### Point defects in crystals that contain niobium: density of states near the Fermi level, distance to the site's neighbours and change in volume per atom

Here are the density of states near the Fermi level, distance to the site's neighbours and change in volume per atom for 11 point defects in crystals that contain niobium. All values were calculated with r2SCAN, using the unnamed code.

```json
[
  {"crystal": "NbRu3", "crystal structure": "Cu3Au type", "defect": "11.1% Zr", "DOS within 0.4 eV of the Fermi level (states/eV per atom)": 1.080, "mean distance to neighbours (Å)": 2.789, "change in volume (%)": 0.58},
  {"crystal": "Nb3Pt", "crystal structure": "Pm-3n", "defect": "Cu-doped, cell of 32 atoms", "DOS within 0.4 eV of the Fermi level (states/eV per atom)": 1.007, "mean distance to neighbours (Å)": 2.850, "change in volume (%)": -0.44},
  {"crystal": "Nb5Si3", "crystal structure": "P6_3/mcm", "defect": "10% Hf", "DOS within 0.4 eV of the Fermi level (states/eV per atom)": 0.698, "mean distance to neighbours (Å)": 2.691, "change in volume (%)": 1.22},
  {"crystal": "Nb2AlMo2C3", "crystal structure": "P6_3/mmc", "defect": "16.7% P", "DOS within 0.4 eV of the Fermi level (states/eV per atom)": 0.515, "mean distance to neighbours (Å)": 2.577, "change in volume (%)": 3.83},
  {"crystal": "NbAs2", "crystal structure": "I4/mmm", "defect": "20% Ti", "DOS within 0.4 eV of the Fermi level (states/eV per atom)": 0.461, "mean distance to neighbours (Å)": 2.791, "change in volume (%)": -0.54},
  {"crystal": "Nb5C2N3", "crystal structure": "P-6m2", "defect": "20% Ti", "DOS within 0.4 eV of the Fermi level (states/eV per atom)": 0.433, "mean distance to neighbours (Å)": 2.203, "change in volume (%)": -1.61},
  {"crystal": "HfNbAlC", "crystal structure": "P-3m1", "defect": "B-doped, cell of 32 atoms", "DOS within 0.4 eV of the Fermi level (states/eV per atom)": 0.352, "mean distance to neighbours (Å)": 2.273, "change in volume (%)": 1.00},
  {"crystal": "Nb2Si3C5", "crystal structure": "P3m1", "defect": "8.33% Sb", "DOS within 0.4 eV of the Fermi level (states/eV per atom)": 0.324, "mean distance to neighbours (Å)": 2.095, "change in volume (%)": 2.03},
  {"crystal": "Hf3Nb2C5", "crystal structure": "R-3m", "defect": "11.1% Sc", "DOS within 0.4 eV of the Fermi level (states/eV per atom)": 0.262, "mean distance to neighbours (Å)": 2.322, "change in volume (%)": -0.04},
  {"crystal": "TaNbN2", "crystal structure": "P-6", "defect": "H-doped, cell of 36 atoms", "DOS within 0.4 eV of the Fermi level (states/eV per atom)": 0.177, "mean distance to neighbours (Å)": 2.136, "change in volume (%)": -0.26},
  {"crystal": "Ta2NbN3", "crystal structure": "P3", "defect": "Mo-doped, cell of 36 atoms", "DOS within 0.4 eV of the Fermi level (states/eV per atom)": 0.151, "mean distance to neighbours (Å)": 2.023, "change in volume (%)": -0.30}
]
```

The change in volume per atom ranges from -1.61 % for Nb5C2N3 with 20% Ti to 3.83 % for Nb2AlMo2C3 with 16.7% P. I don't see a clear connection between the density of states near the Fermi level and the change in volume per atom in these results.